# Crystals that contain lanthanum compared by minimum optical phonon frequency, formation energy and mean nearest-neighbour distance

Here are 7 crystals that contain lanthanum with their minimum optical phonon frequency, formation energy and mean nearest-neighbour distance. The values come from PET-MAD-S 1.6+D3(BJ) calculations run in UPET. The mean atomic mass isn't a calculated result. It follows directly from the formula.

| crystal | structure | min. optical phonon at Γ (cm⁻¹) | mean atomic mass (u) | formation energy (eV/atom) | mean nearest-neighbour distance (Å) |
|---|---|---|---|---|---|
| LiLaBr4 | R-3m | −153.4 | 77.6 | −1.915 | 2.996 |
| LaBe2N2Cl | P-6m2 | −84.2 | 36.7 | −1.003 | 2.050 |
| LaTeCl | P6_3mc | 43.3 | 100.7 | −2.263 | 3.017 |
| Li2LaBiS4 | C2/m | 47.5 | 61.3 | −1.572 | 2.683 |
| CsLaNF | R3m | 49.5 | 76.2 | −2.123 | 2.645 |
| La2SeCl2F2 | R-3m | 52.9 | 66.5 | −3.403 | 2.692 |
| RbLaF4 | R-3m | 68.0 | 50.1 | −4.033 | 2.439 |

Going up in minimum optical phonon frequency, the formation energy mostly goes down: a higher minimum optical phonon frequency tends to come with a lower formation energy. One exception is LaBe2N2Cl compared with LiLaBr4: the minimum optical phonon frequency of LaBe2N2Cl is higher (−84.2 cm⁻¹ against −153.4 cm⁻¹), but its formation energy is higher, at −1.003 eV/atom against −1.915 eV/atom. The minimum optical phonon frequency ranges from −153.4 cm⁻¹ for LiLaBr4 up to 68.0 cm⁻¹ for RbLaF4. The mean minimum optical phonon frequency is 56.8 cm⁻¹ among the 3 crystals that contain fluorine and −36.7 cm⁻¹ among the remaining ones. If you see negative values among the phonon frequencies below, read them as imaginary frequencies. They tell you the structure isn't stable as it stands.